For 8 films with (001) faces, the electron affinity and band gap shown below come from calculations with HSE06, run in Quantum ESPRESSO. Before these calculations, the crystal structures had been relaxed with PBEsol.

```
crystal         crystal structure                    film  electron affinity (eV)  band gap (eV)
KH(001)                         –  11 Å, K at the surface                    0.65          3.853
NaSi2(001)                 P4_132                   6.4 Å                    3.78          0.589
Ba2BrCl3(001)                   –  9 Å, Br at the surface                    1.47          6.196
RbBr(001)               rock salt                  10.2 Å                    1.26          5.331
Hf2Ti3O10(001)                  –  7 Å, Hf at the surface                    1.83          3.670
Cu4Au2S3(001)                   –  8 Å, Au at the surface                    3.20          1.912
CsI3(001)                    Pnma                  10.1 Å                    3.76          2.721
Ba2ICl3(001)                    –   9 Å, I at the surface                    1.82          5.456
```

As a rule, the electron affinity falls as the band gap rises in this table. Not every pair fits. With a band gap of 6.196 eV, Ba2BrCl3(001) is ahead of KH(001) at 3.853 eV, but its electron affinity of 1.47 eV is larger than the 0.65 eV of KH(001).